Summary of computed band gap and lattice parameter c for crystals of space group R3 that contain oxygen

For 12 crystals of space group R3 that contain oxygen, the band gap and lattice parameter c were calculated with PBE using SIESTA. The results are given in the table below.

```
crystal     band gap (eV)    c (Å)
ScTiBi2O6           0.000  13.6831
LaFeBi2O6           1.198  15.0301
ScAl2GaO6           4.206  13.3655
TaNbAg2O6           1.919  13.9156
LiTa2AgO6           2.399  13.9450
Mg2SiSnO6           3.005  13.7933
MgTiCdSnO6          2.300  14.5462
ZnCdSiGeO6          1.524  12.9862
NaLiBi2O6           0.437  14.6661
NaLiTa2O6           3.281  13.8465
Y3AlO6              4.555  14.3680
LiNbMoO6            2.406  13.7304
```

Among these crystals, the lattice parameter c reached its maximum of 15.0301 Å for LaFeBi2O6 and its minimum of 12.9862 Å for ZnCdSiGeO6. A comparison of the lattice parameter c with the band gap revealed no systematic connection for these crystals. A mean lattice parameter c of 14.4598 Å was found for the 3 crystals that contain bismuth, against 13.8330 Å for the others.